Crystals that contain oxygen, with calculated minimum direct gap, formation energy, mean nearest-neighbour distance and density

The table lists 11 crystals that contain oxygen with their minimum direct gap, formation energy, mean nearest-neighbour distance and density. All values were calculated with r2SCAN in VASP.

```json
[
  {"crystal": "La3YO6", "structure": "Cm", "minimum direct gap (eV)": 4.375, "formation energy (eV/atom)": -3.7709, "mean nearest-neighbour distance (Å)": 2.3432, "density (g/cm³)": 6.371},
  {"crystal": "ScTaPb2O6", "structure": "P4/mmm", "minimum direct gap (eV)": 2.450, "formation energy (eV/atom)": -2.5817, "mean nearest-neighbour distance (Å)": 2.1449, "density (g/cm³)": 9.065},
  {"crystal": "ScTaSn2O6", "structure": "P4/mmm", "minimum direct gap (eV)": 1.963, "formation energy (eV/atom)": -2.4090, "mean nearest-neighbour distance (Å)": 2.1353, "density (g/cm³)": 6.976},
  {"crystal": "Ti2SnPb3O9", "structure": "Cmmm", "minimum direct gap (eV)": 2.765, "formation energy (eV/atom)": -2.2371, "mean nearest-neighbour distance (Å)": 2.1002, "density (g/cm³)": 8.534},
  {"crystal": "La2AlBiO6", "structure": "C2/m", "minimum direct gap (eV)": 3.368, "formation energy (eV/atom)": -2.9595, "mean nearest-neighbour distance (Å)": 2.0613, "density (g/cm³)": 7.365},
  {"crystal": "La2LuAl3O9", "structure": "P-3m1", "minimum direct gap (eV)": 4.144, "formation energy (eV/atom)": -3.6032, "mean nearest-neighbour distance (Å)": 2.0195, "density (g/cm³)": 7.151},
  {"crystal": "Sc3In3WO12", "structure": "R3", "minimum direct gap (eV)": 3.456, "formation energy (eV/atom)": -2.7588, "mean nearest-neighbour distance (Å)": 2.0099, "density (g/cm³)": 6.270},
  {"crystal": "ZrO2", "structure": "Pnma", "minimum direct gap (eV)": 4.862, "formation energy (eV/atom)": -3.5822, "mean nearest-neighbour distance (Å)": 1.9985, "density (g/cm³)": 3.213},
  {"crystal": "ScNb2AlO8", "structure": "C222", "minimum direct gap (eV)": 2.292, "formation energy (eV/atom)": -3.2005, "mean nearest-neighbour distance (Å)": 1.9470, "density (g/cm³)": 4.340},
  {"crystal": "TiTeH2O6", "structure": "R-3", "minimum direct gap (eV)": 2.971, "formation energy (eV/atom)": -1.5148, "mean nearest-neighbour distance (Å)": 1.5444, "density (g/cm³)": 5.405},
  {"crystal": "LiAlC2O6", "structure": "R-3", "minimum direct gap (eV)": 6.009, "formation energy (eV/atom)": -2.1375, "mean nearest-neighbour distance (Å)": 1.4372, "density (g/cm³)": 2.965}
]
```

The mean nearest-neighbour distance ranges from 1.4372 Å for LiAlC2O6 to 2.3432 Å for La3YO6. The density and the mean nearest-neighbour distance tend to rise together. Where the density is higher, the mean nearest-neighbour distance is mostly larger too. Against the trend, the mean nearest-neighbour distance of Ti2SnPb3O9 is smaller than that of La3YO6, at 2.1002 Å against 2.3432 Å. This holds although the density of Ti2SnPb3O9 is higher, at 8.534 g/cm³ against 6.371 g/cm³. The comparison of La2AlBiO6 with ScTaSn2O6 gives another counterexample. For density, the values are 7.365 g/cm³ for La2AlBiO6 and 6.976 g/cm³ for ScTaSn2O6, so the density of La2AlBiO6 is higher. For mean nearest-neighbour distance, the values are 2.0613 Å for La2AlBiO6 and 2.1353 Å for ScTaSn2O6, so the mean nearest-neighbour distance of La2AlBiO6 is smaller.